### Crystals of space group P-3m1: minimum direct gaps

The following table contains calculated values of minimum direct gaps for 10 crystals of space group P-3m1. The calculations were carried out in GPAW with r2SCAN. Before these calculations, the crystal structures had been relaxed with r2SCAN+D3(BJ). Unlike the other values, the mean atomic mass is not a calculated result. It is taken from the formula.

\begin{tabular}{lrr}
\hline
crystal & mean atomic mass (u) & minimum direct gap (eV) \\
\hline
CdH2O2 & 29.28 & 2.6 \\
Al2TeSe & 65.13 & 1.9 \\
HfSnS4 & 70.91 & 2.1 \\
ZrHf3S8 & 73.60 & 1.4 \\
ZrPt3S8 & 77.75 & 1.1 \\
TiSnSe4 & 80.41 & 0.4 \\
Ga2TeSe & 86.50 & 1.0 \\
HfSn3Se8 & 97.20 & 0.6 \\
MoTeSe & 100.84 & 1.3 \\
In2TeSe & 109.05 & 0.6 \\
\hline
\end{tabular}

A larger minimum direct gap mostly goes with a lower mean atomic mass in this table, but not in every case. An exception to this tendency is formed by MoTeSe and TiSnSe4. The minimum direct gap of MoTeSe is larger (1.3 eV against 0.4 eV), yet its mean atomic mass (100.84 u) is higher than that of TiSnSe4 (80.41 u).